# Computed minimum direct gap and surface energy of films with (11-20) faces

The following minimum direct gap and surface energy values were obtained from GPAW 26.7.0 calculations with r2SCAN. The set comprised 20 films with (11-20) faces.

```
crystal	crystal structure	film	minimum direct gap (eV)	surface energy (J/m²)
MgCdS2(11-20)	R3m	8.1 Å	2.9	0.6
CdHgS2(11-20)	R3m	6.2 Å	1.6	0.4
AlInO3(11-20)	R3c	10.3 Å	2.4	1.5
Zn2HgTe3(11-20)	P3m1	4.4 Å	2.2	0.2
AlInAs2(11-20)	R3m	4.2 Å	2.2	0.5
KIO3(11-20)	R3m	9.2 Å	3.6	0.2
InBP2(11-20)	R3m	7.3 Å	1.0	0.2
AlGaSbAs(11-20)	P3m1	8.4 Å	1.7	0.6
YTlS2(11-20)	R-3m	5.9 Å	1.6	0.8
GaInAs2(11-20)	R3m	10.4 Å	1.1	0.6
CsLiS(11-20)	P6_3/mmc	4.3 Å	2.6	0.3
CsLuS2(11-20)	R-3m	5.9 Å	2.3	0.7
CdHgSeS(11-20)	R3m	6.4 Å	1.4	0.3
B2PN(11-20)	R3m	8.7 Å	1.3	0.4
Ca3SeS2(11-20)	P-6m2	8.0 Å	2.8	0.8
CdS(11-20)	wurtzite	4.1 Å	2.7	0.4
HgCdTe2(11-20)	P3m1	6.9 Å	1.8	0.2
AlInSbP(11-20)	R3m	8.5 Å	1.5	0.6
CaCd2P2(11-20)	P-3m1	8.5 Å	1.1	0.8
ZnCdSe2(11-20)	P3m1	10.3 Å	2.0	0.3
```

Of all entries, KIO3(11-20) had the largest minimum direct gap (3.6 eV) and InBP2(11-20) the smallest (1.0 eV). Across these crystals, the minimum direct gap gave no useful indication of the surface energy. The 4 crystals that contain phosphorus had a mean minimum direct gap of 1.2 eV, the others one of 2.2 eV.